# Calculated effective electron mass and refractive index at 589 nm of crystals of two elements

Consider the 6 crystals of two elements in the table below, whose effective electron mass and refractive index at 589 nm have been obtained from r2SCAN+D3(BJ) calculations run in VASP.

```
crystal	electron mass (mₑ)	refractive index at 589 nm
SiS2 (CdI2 type)	0.4	2.823
SnS2 (P6_3mc)	0.4	3.042
MoSe2 (P6_3/mmc)	0.6	4.791
ZrS2 (CdI2 type)	0.7	4.096
AuCl3 (P2_1/c)	2.0	2.879
RuO4 (C2/c)	2.4	2.860
```

The effective electron mass does not follow the refractive index at 589 nm in any obvious way here.